### The change in volume per atom, distance to the site's neighbours and maximum gap near the Fermi level of silicon-doped crystals

Below are calculated values of the change in volume per atom, distance to the site's neighbours and maximum gap near the Fermi level for 12 silicon-doped crystals. The method is PBEsol, and the program is the unnamed code.

\begin{tabular}{lrrrrr}
\hline
crystal & crystal structure & defect & change in volume (\%) & mean distance to neighbours (Å) & max. gap near the Fermi level (eV) \\
\hline
In2Ge2O7 & C2/m & Si-doped, cell of 33 atoms & -1.89 & 1.6440 & 2.2 \\
ZnTe & wurtzite & Si-doped, cell of 36 atoms & -1.71 & 2.3854 & 1.2 \\
Ge3N4 & P31c & Si-doped, cell of 28 atoms & -1.36 & 1.7546 & 2.3 \\
ScAlN2 & Cm & Si-doped, cell of 36 atoms & -0.70 & 2.0021 & 0.8 \\
Al2PbO4 & Ama2 & Si-doped, cell of 42 atoms & -0.58 & 1.6371 & 3.7 \\
KNa2AsO4 & I-42m & Si-doped, cell of 32 atoms & -0.54 & 1.6422 & 3.4 \\
GaInN2 & Cm & Si-doped, cell of 36 atoms & -0.48 & 1.8065 & 0.4 \\
Al5GaAs2P4 & P3m1 & Si-doped, cell of 48 atoms & -0.47 & 2.3578 & 1.1 \\
GaAl3As4 & Amm2 & Si-doped, cell of 64 atoms & -0.12 & 2.3984 & 0.9 \\
AlN & wurtzite & Si-doped, cell of 48 atoms & 0.14 & 1.7849 & 4.0 \\
Zn3Al2SnO8 & Cm & Si-doped, cell of 28 atoms & 0.48 & 1.7603 & 1.4 \\
Ga3In4AsP6 & Cm & Si-doped, cell of 28 atoms & 0.48 & 2.4783 & 0.7 \\
\hline
\end{tabular}

The distance to the site's neighbours and the maximum gap near the Fermi level tend to move in opposite directions. Where the distance to the site's neighbours is larger, the maximum gap near the Fermi level is mostly smaller. The tendency fails for Si-doped ZnTe and Si-doped GaInN2. Of the two, Si-doped ZnTe has the larger distance to the site's neighbours, with 2.3854 Å against 1.8065 Å. But the maximum gap near the Fermi level of Si-doped ZnTe is larger: 1.2 eV against 0.4 eV. Si-doped AlN and Si-doped In2Ge2O7 also depart from the trend. With 1.7849 Å, Si-doped AlN has a larger distance to the site's neighbours than Si-doped In2Ge2O7, which has 1.6440 Å. The maximum gap near the Fermi level of Si-doped AlN (4.0 eV) is still larger than the maximum gap near the Fermi level of Si-doped In2Ge2O7 (2.2 eV). The distance to the site's neighbours is almost equal for Si-doped In2Ge2O7 (1.6440 Å) and Si-doped Al2PbO4 (1.6371 Å). The maximum gap near the Fermi level, however, is 2.2 eV for Si-doped In2Ge2O7 and 3.7 eV for Si-doped Al2PbO4.